This file covers 11 crystals of space group Cm. Their mean nearest-neighbour distance, minimum direct gap and effective electron mass are results of calculations with r2SCAN+rVV10 in VASP, not measured values. The mean atomic mass is not a calculated result. It follows directly from the chemical formula.

| crystal | mean nearest-neighbour distance (Å) | minimum direct gap (eV) | mean atomic mass (u) | electron mass (mₑ) |
|---|---|---|---|---|
| Al3B4N7 | 1.5210 | 3.9 | 15.87 | 0.464 |
| AlB2AsN2 | 1.6060 | 1.8 | 25.26 | 0.478 |
| CuCNO | 1.3745 | 2.8 | 26.39 | 1.353 |
| AlB2SbN2 | 1.6564 | 1.4 | 33.06 | 0.380 |
| YSc4GaN6 | 2.1935 | 0.8 | 35.21 | 0.292 |
| SiGe | 2.3819 | 0.7 | 50.36 | 0.268 |
| ZrSn2Se3S3 | 2.6042 | 1.0 | 73.53 | 0.751 |
| Zn4Te3S | 2.4856 | 1.1 | 84.55 | 0.173 |
| Mo4Te4Se3S | 2.5650 | 1.1 | 96.93 | 0.625 |
| W2Te3S | 2.5637 | 1.1 | 130.42 | 0.618 |
| Sn3Bi6Te11Se | 3.0625 | 0.7 | 147.27 | 0.154 |

The 3 crystals that contain boron have a mean minimum direct gap of 2.4 eV, compared with 1.2 eV for the others. As a tendency, the mean nearest-neighbour distance is smaller for crystals whose minimum direct gap is larger. The tendency does not hold for Mo4Te4Se3S and YSc4GaN6. Although the minimum direct gap of Mo4Te4Se3S is larger (1.1 eV compared with 0.8 eV), its mean nearest-neighbour distance, 2.5650 Å, is larger than that of YSc4GaN6, 2.1935 Å.